Calculated band gaps of crystals of space group R3m that contain germanium

For 13 crystals of space group R3m that contain germanium, the band gaps were calculated with r2SCAN, using VASP. The values are collected below. The crystal structures were relaxed beforehand with PBE, a different method from the one used for these values. The mean atomic mass is read off the formula, so it does not depend on the calculations.

| crystal | band gap (eV) | mean atomic mass (u) |
|---|---|---|
| Ta4Ge3 | 0.00 | 135 |
| Ge2Pb5C3 | 0.00 | 122 |
| Pt4Si3Ge | 0.00 | 117 |
| GeSn4Te4S | 0.32 | 109 |
| GeSnTeS | 0.55 | 88 |
| SiGe2Sn | 0.00 | 73 |
| SnGeSiC | 0.00 | 58 |
| Si5Ge3 | 0.79 | 45 |
| Li2AlGaGe2 | 0.33 | 43 |
| Si8GeSn | 0.16 | 42 |
| Si3Ge | 0.75 | 39 |
| Si6Ge | 0.70 | 34 |
| Si4GeC5 | 1.90 | 25 |

The band gap and the mean atomic mass tend to run against each other. A larger band gap usually comes with a lower mean atomic mass. GeSn4Te4S and SnGeSiC go the other way. Although the band gap of GeSn4Te4S is larger (0.32 eV versus 0.00 eV), its mean atomic mass of 109 u is higher than the 58 u found for SnGeSiC. Some of these crystals exist only on paper. Calculations like these do not show which of them can be made.